**Calculated shear modulus and longitudinal speed of sound of crystals that contain chromium**

This table records the shear modulus and longitudinal speed of sound calculated for 9 crystals that contain chromium. UPET 0.3.1 was used with PET-OMat-S throughout. No calculation was needed for the mean atomic mass, which followed from the formula.

```
crystal	shear modulus (GPa)	longitudinal speed of sound (km/s)	mean atomic mass (u)
CaCrB2O6 (R-3)	51.1	7.42	21.0
HfCrAs4 (Cm)	58.1	4.92	88.4
Cr2Pd3Pt5 (Pm)	77.1	4.02	139.9
CrCoPt2O4 (P-1)	93.7	5.50	70.6
CrCoO3 (R32)	117.8	8.01	31.8
Cr7W (P2/m)	119.0	6.32	68.5
ZrHfCrN3 (I4mm)	128.2	6.67	60.6
CrFePt2 (P4/mmm)	138.6	4.75	124.5
TiCrC2 (P4/mmm)	150.5	8.74	31.0
```

In most cases, a higher longitudinal speed of sound went with a lower mean atomic mass. The tendency did not hold for CrCoO3 and CaCrB2O6. CrCoO3 had a longitudinal speed of sound of 8.01 km/s and a mean atomic mass of 31.8 u, while CaCrB2O6 had 7.42 km/s and 21.0 u, so the higher longitudinal speed of sound came with the higher mean atomic mass.